This table collects our PBE results for the band gap, static permittivity and shear modulus of 11 crystals of four elements. We run all calculations in VASP 6.6.1.

```json
[
  {"crystal": "AlGaB2N4", "structure": "Pm", "band gap (eV)": 3.83, "static relative permittivity": 11, "shear modulus (GPa)": 131},
  {"crystal": "Sc3AlGa2N6", "structure": "C2/m", "band gap (eV)": 1.28, "static relative permittivity": 45, "shear modulus (GPa)": 109},
  {"crystal": "MgZnSiO4", "structure": "Imma", "band gap (eV)": 2.96, "static relative permittivity": 11, "shear modulus (GPa)": 92},
  {"crystal": "Mg4HfSiO8", "structure": "C2/m", "band gap (eV)": 3.30, "static relative permittivity": 14, "shear modulus (GPa)": 76},
  {"crystal": "HfAl2CdO6", "structure": "P-3m1", "band gap (eV)": 1.81, "static relative permittivity": 15, "shear modulus (GPa)": 64},
  {"crystal": "Sc2SiGeO7", "structure": "Cm", "band gap (eV)": 4.35, "static relative permittivity": 12, "shear modulus (GPa)": 60},
  {"crystal": "K2MgZnF6", "structure": "Fm-3m", "band gap (eV)": 5.48, "static relative permittivity": 8, "shear modulus (GPa)": 36},
  {"crystal": "Ca2SiCO6", "structure": "R32", "band gap (eV)": 3.75, "static relative permittivity": 8, "shear modulus (GPa)": 30},
  {"crystal": "Na4SeSO8", "structure": "F222", "band gap (eV)": 3.52, "static relative permittivity": 7, "shear modulus (GPa)": 20},
  {"crystal": "NaLiN2O6", "structure": "R-3", "band gap (eV)": 2.97, "static relative permittivity": 7, "shear modulus (GPa)": 17},
  {"crystal": "BaSc2B2O7", "structure": "R32", "band gap (eV)": 4.24, "static relative permittivity": 7, "shear modulus (GPa)": 17}
]
```

We see static permittivity and shear modulus move together in most rows: a crystal with a higher static permittivity usually has a higher shear modulus. HfAl2CdO6 and AlGaB2N4 go against this tendency: HfAl2CdO6 has the higher static permittivity (15 against 11), yet its shear modulus is lower, 64 GPa against 131 GPa. The mean shear modulus comes to 101 GPa for the 3 crystals that contain aluminium and to 44 GPa for the others.